Calculated maximum atomic spin moment and maximum gap near the Fermi level of point defects in crystals that contain silicon

This table gives the maximum atomic spin moment and maximum gap near the Fermi level of 10 point defects in crystals that contain silicon. All values were calculated with PBEsol+D3 using SIESTA. Before these calculations, I relaxed all structures with PBEsol.

```
crystal    crystal structure                                      defect  max. spin moment of an atom (μB)  max. gap near the Fermi level (eV)
Si5GeN8                  I-4  N vacancy (next to 3 Si), cell of 27 atoms                              0.29                                 1.2
Si2SnO6                 C2/c                Si vacancy, cell of 35 atoms                              1.21                                 1.7
SiGe5N8                   Pm                   C-doped, cell of 28 atoms                              0.73                                 1.5
SiCO4                   P2_1                  Ga-doped, cell of 24 atoms                              0.27                                 5.2
ZnSiO3                   R32                Zn vacancy, cell of 39 atoms                              0.23                                 3.4
Mg2SiGeN4               P2_1                   B-doped, cell of 32 atoms                              0.21                                 3.2
Si3Ge3N8                  Cc                   O-doped, cell of 28 atoms                              0.42                                 1.7
Ba2SiO4                 Pnma                  La-doped, cell of 28 atoms                              0.54                                 4.3
Si3N4                  I-43d                Si vacancy, cell of 27 atoms                              0.61                                 3.2
MgSiP2                 I-42d                 P vacancy, cell of 31 atoms                              0.18                                 0.4
```

The smallest maximum gap near the Fermi level in this set is that of the P vacancy in MgSiP2 (0.4 eV), and the largest is that of Ga-doped SiCO4 (5.2 eV). The maximum atomic spin moments show no clear dependence on the maximum gaps near the Fermi level in this table. Of the crystals in the table, 4 contain oxygen. Their mean maximum gap near the Fermi level is 3.6 eV, while that of the others is 1.9 eV.